### Crystals of three elements: mean nearest-neighbour distance, density and band gap

The mean nearest-neighbour distance, density and band gap given here for 10 crystals of three elements were calculated, with B3LYP as the method and the unnamed code as the code. Unlike the other columns, the mean atomic mass is simply worked out from the formula.

```
crystal  structure  mean nearest-neighbour distance (Å)  density (g/cm³)  mean atomic mass (u)  band gap (eV)
AlAuTe2      I-42d                               2.7061              6.3                119.79          1.237
ScAgS2        P3m1                               2.5503              4.1                 54.24          3.054
AgGaS2        P3m1                               2.4876              5.0                 60.43          1.889
AlAgS2        P3m1                               2.4440              4.3                 49.74          3.008
LiGaS2       I-42d                               2.3470              2.8                 35.20          4.278
LiAlS2       I-42d                               2.3212              2.0                 24.51          5.199
LuSiO         R-3m                               2.2820              7.2                 73.02          1.821
ScAgO2        R-3m                               2.1091              5.4                 46.21          3.826
CuScO2        R-3m                               1.9182              4.4                 35.12          4.055
LiScO2        R-3m                               1.8527              2.8                 20.97          5.771
```

AlAuTe2 has the largest mean nearest-neighbour distance in the table, 2.7061 Å, and LiScO2 the smallest, 1.8527 Å. The mean atomic mass and the mean nearest-neighbour distance broadly follow each other in this table: where one is higher, the other is mostly larger. An example that does not fit is LuSiO, whose mean atomic mass (73.02 u) is higher than that of AlAgS2 (49.74 u), although its mean nearest-neighbour distance (2.2820 Å) is smaller than that of AlAgS2 (2.4440 Å).